For 12 crystals of space group Imm2, the table reports the mean nearest-neighbour distance and formation energy, computed at the SevenNet-0 level in SevenNet. The column of mean atomic mass is computed from composition, not from the calculations.

| crystal | mean atomic mass (u) | mean nearest-neighbour distance (Å) | formation energy (eV/atom) |
|---|---|---|---|
| LaScAl2O6 | 33.4 | 1.9739 | -3.255 |
| ZrTi2GeO8 | 32.3 | 1.9482 | -2.734 |
| ZrTi2SnO8 | 36.1 | 1.9863 | -2.757 |
| Ba3SrBiSb | 138.4 | 3.5299 | -0.920 |
| HfTiTaN3 | 74.9 | 2.1918 | -1.546 |
| ZnSiO3 | 28.3 | 1.8415 | -2.070 |
| Al2In3Sb5 | 100.7 | 2.7624 | -0.137 |
| CaTi2PbO6 | 43.9 | 2.0267 | -2.739 |
| ZrHfTaNb2N5 | 70.7 | 2.2036 | -1.278 |
| Ga3SbAs2 | 80.1 | 2.5228 | -0.266 |
| KCuSbO3 | 45.4 | 2.0773 | -0.905 |
| Nb3AsP2 | 69.3 | 2.5438 | -0.839 |

In general, a higher formation energy is accompanied by a larger mean nearest-neighbour distance, with some exceptions. One case that departs from this is ZnSiO3, whose formation energy of -2.070 eV/atom exceeds the -2.757 eV/atom of ZrTi2SnO8, while its mean nearest-neighbour distance of 1.8415 Å is smaller than the 1.9863 Å of ZrTi2SnO8. Values of the formation energy lie between -3.255 eV/atom, for LaScAl2O6, and -0.137 eV/atom, for Al2In3Sb5.